For 10 crystals that contain tungsten, we calculated the density of states near the Fermi level and density with rSCAN, running VASP 6.6.1. Here is what came out.

```
crystal           DOS within 0.2 eV of the Fermi level (states/eV per atom)  density (g/cm³)
WGe (WC type)                                                          0.28            13.43
Ta2WMo2 (Fmmm)                                                         0.54            14.84
W2GeC (P6_3/mmc)                                                       0.45            14.18
Ta2W3N5 (P-6m2)                                                        0.34            15.73
NbWCN (P3m1)                                                           0.24            11.68
WMoN2 (Pmc2_1)                                                         0.35            12.69
WC (WC type)                                                           0.13            15.59
IrWO5 (Amm2)                                                           0.24             8.25
TiNiWMo (F-43m)                                                        1.21            11.12
WSiGe (I4mm)                                                           0.11            11.06
```

Across these crystals, the density of states near the Fermi level does not follow the density in any obvious direction.